The table below gives the change in volume per atom, distance to the site's neighbours and maximum atomic spin moment of 10 point defects in crystals that contain nitrogen, calculated with PBE in VASP.

<table>
<tr><th>crystal</th><th>crystal structure</th><th>defect</th><th>change in volume (%)</th><th>mean distance to neighbours (Å)</th><th>max. spin moment of an atom (μB)</th></tr>
<tr><td>Al3P2N</td><td>P3m1</td><td>Ge-doped, cell of 24 atoms</td><td>8.543</td><td>2.5088</td><td>0.2</td></tr>
<tr><td>AlBN2</td><td>R3m</td><td>C-doped, cell of 32 atoms</td><td>0.716</td><td>1.7956</td><td>0.3</td></tr>
<tr><td>Ge2SiN4</td><td>I-42d</td><td>B-doped, cell of 28 atoms</td><td>-2.484</td><td>1.6008</td><td>0.1</td></tr>
<tr><td>Si2GeN4</td><td>P2_1/m</td><td>Se-doped, cell of 28 atoms</td><td>2.137</td><td>2.4212</td><td>0.3</td></tr>
<tr><td>Sr3CrN3</td><td>P6_3/m</td><td>Co-doped, cell of 28 atoms</td><td>-1.314</td><td>1.7733</td><td>0.6</td></tr>
<tr><td>Ge3Sn3N8</td><td>P-6</td><td>6.25% Si</td><td>5.196</td><td>2.3761</td><td>0.2</td></tr>
<tr><td>Mg2SiSnN4</td><td>C2</td><td>Al-doped, cell of 32 atoms</td><td>-1.997</td><td>1.9151</td><td>0.1</td></tr>
<tr><td>TiCrN2</td><td>P4/mmm</td><td>C-doped, cell of 32 atoms</td><td>0.352</td><td>2.0857</td><td>2.5</td></tr>
<tr><td>Al2GaInN4</td><td>Pm</td><td>12.5% C</td><td>2.017</td><td>2.0177</td><td>0.2</td></tr>
<tr><td>GaInN2</td><td>P3m1</td><td>Fe-doped, cell of 36 atoms</td><td>0.113</td><td>2.0245</td><td>3.7</td></tr>
</table>

At 2.5088 Å, the distance to the site's neighbours of Ge-doped Al3P2N is the largest in the table. That of B-doped Ge2SiN4, at 1.6008 Å, is the smallest. Crystals with a larger distance to the site's neighbours tend, on the whole, to have a larger change in volume per atom as well.

For C-doped TiCrN2 and Al2GaInN4 with 12.5% C the tendency is reversed. The distance to the site's neighbours is 2.0857 Å for C-doped TiCrN2 and 2.0177 Å for Al2GaInN4 with 12.5% C, while the change in volume per atom is 0.352 % and 2.017 %, so that the change in volume per atom of C-doped TiCrN2 is smaller despite its larger distance to the site's neighbours. The tendency does not hold for Fe-doped GaInN2 and C-doped AlBN2 either. Of these two, Fe-doped GaInN2 has the larger distance to the site's neighbours (2.0245 Å versus 1.7956 Å), and yet its change in volume per atom of 0.113 % is smaller than that of C-doped AlBN2, which is 0.716 %.